# Indium-doped crystals that contain nitrogen and their maximum gap near the Fermi level, substitution energy and change in volume per atom

I ran 16 indium-doped crystals that contain nitrogen through VASP at the PBEsol level. The table gives their maximum gap near the Fermi level, substitution energy and change in volume per atom.

\begin{tabular}{lrrrrr}
\hline
crystal & crystal structure & defect & max. gap near the Fermi level (eV) & substitution energy (eV) & change in volume (\%) \\
\hline
MgSiN2 & R-3m & In-doped, cell of 28 atoms & 3.25 & 6.0 & 4.7 \\
Mg2SiSnN4 & I-4 & In-doped, +3\% biaxial strain in the (001) plane, cell of 32 atoms & 1.72 & 5.5 & 3.6 \\
AlN & rock salt & In-doped, cell of 32 atoms & 4.10 & 4.9 & 3.7 \\
YSc5N6 & P2/m & In-doped, cell of 24 atoms & 0.22 & 4.8 & 1.1 \\
Si3Ge2SnN8 & C2 & In-doped, cell of 28 atoms & 1.87 & 4.7 & 4.5 \\
AlBN2 & P-4m2 & In-doped, cell of 32 atoms & 2.97 & 4.5 & 2.8 \\
AlGaB2N4 & Cm & In-doped, cell of 32 atoms & 3.24 & 3.0 & 2.6 \\
Si2GeN4 & Cc & In-doped, cell of 28 atoms & 3.15 & 2.7 & 3.3 \\
Ge2SiN4 & Cc & In-doped, cell of 28 atoms & 2.23 & 2.7 & 3.4 \\
MgGa2GeN4 & Pmm2 & In-doped, +2\% biaxial strain in the (001) plane, cell of 32 atoms & 1.25 & 2.1 & 2.2 \\
GaN & zinc blende & In-doped, cell of 32 atoms & 1.52 & 1.5 & 2.0 \\
ZnN2O6 & Pa-3 & In-doped, cell of 36 atoms & 3.20 & 1.5 & 1.3 \\
SiGeSnN4 & Cc & In-doped, cell of 28 atoms & 1.44 & 1.4 & 0.8 \\
Hf3Sn3N8 & R-3m & In-doped, cell of 28 atoms & 0.22 & 1.3 & 0.5 \\
Sc4GaN5 & R-3m & In-doped, cell of 40 atoms & 0.32 & 0.9 & 1.6 \\
GeSnN2 & Ima2 & In-doped, cell of 32 atoms & 0.33 & 0.6 & -0.3 \\
\hline
\end{tabular}

The mean maximum gap near the Fermi level is 3.44 eV for the 3 crystals that contain aluminium. For all others it is 1.59 eV. If you sort by change in volume per atom, the maximum gap near the Fermi level mostly rises along with it. A larger change in volume per atom tends to mean a larger maximum gap near the Fermi level. In-doped Mg2SiSnN4 and In-doped ZnN2O6 go against this. In-doped Mg2SiSnN4 has the larger change in volume per atom of the two (3.6 % against 1.3 %), but its maximum gap near the Fermi level is smaller: 1.72 eV against 3.20 eV. The defect energies assume neutral defects. Atoms are exchanged with the pure elements.